# Table of densities of states near the Fermi level for crystals that contain tin

In the following table, 6 crystals that contain tin are compared by their densities of states near the Fermi level, as calculated with LAK in VASP. Before these calculations, all structures had been relaxed using r2SCAN. Unlike the other columns, the mean atomic mass is derived from the formula rather than from the calculations.

| crystal | structure | DOS within 0.2 eV of the Fermi level (states/eV per atom) | mean atomic mass (u) |
|---|---|---|---|
| HgSnTeS | P4/mmm | 0.26 | 119.74 |
| Sn9C | I-4 | 0.02 | 108.04 |
| CaSnBi2 | P4/mmm | 0.49 | 144.19 |
| Ni2CuSn | F-43m | 0.53 | 74.91 |
| NiAuSn8 | C222 | 0.35 | 120.53 |
| GeSn7 | Cm | 0.04 | 112.95 |

The highest density of states near the Fermi level belongs to Ni2CuSn (0.53 states/eV per atom), the lowest to Sn9C (0.02 states/eV per atom). The density of states near the Fermi level and the mean atomic mass of these crystals show no evident connection.